## Density and mean nearest-neighbour distance of crystals that contain niobium

Using r2SCAN as implemented in VASP, the density and mean nearest-neighbour distance of 13 crystals that contain niobium were calculated. The results are shown below. Some of the crystals here exist only on paper, and calculations of this kind cannot show whether all of them can be made.

| crystal | density (g/cm³) | mean nearest-neighbour distance (Å) |
|---|---|---|
| NbMo (CsCl type) | 9.30 | 2.80 |
| Nb2PtW (Amm2) | 14.04 | 2.76 |
| K3NbSe4 (R3c) | 3.35 | 2.75 |
| Nb2AsP (Pmm2) | 7.16 | 2.58 |
| HfNb3Si2Ge2 (Pm) | 8.34 | 2.55 |
| TaNb2WP4 (Amm2) | 9.03 | 2.50 |
| TaNb3C2N2 (I4/mmm) | 9.69 | 2.21 |
| ZrTaNb2N4 (P-6m2) | 9.74 | 2.21 |
| ZrTa3Nb4N8 (P3m1) | 10.74 | 2.21 |
| BaCaNb2O6 (Fm-3m) | 5.74 | 2.19 |
| HfNbMo2N4 (P4/mmm) | 10.13 | 2.17 |
| HfTi4NbN6 (P3m1) | 7.51 | 2.14 |
| Nb2CrMoN2 (P2_1/m) | 8.51 | 2.12 |

At 14.04 g/cm³, the density of Nb2PtW is the highest listed here. The lowest value, 3.35 g/cm³, is that of K3NbSe4. For the crystals listed, the mean nearest-neighbour distance and the density appear to be unrelated in any clear way. BaCaNb2O6 and HfNbMo2N4 differ little in mean nearest-neighbour distance (2.19 Å and 2.17 Å) but clearly in density (5.74 g/cm³ and 10.13 g/cm³).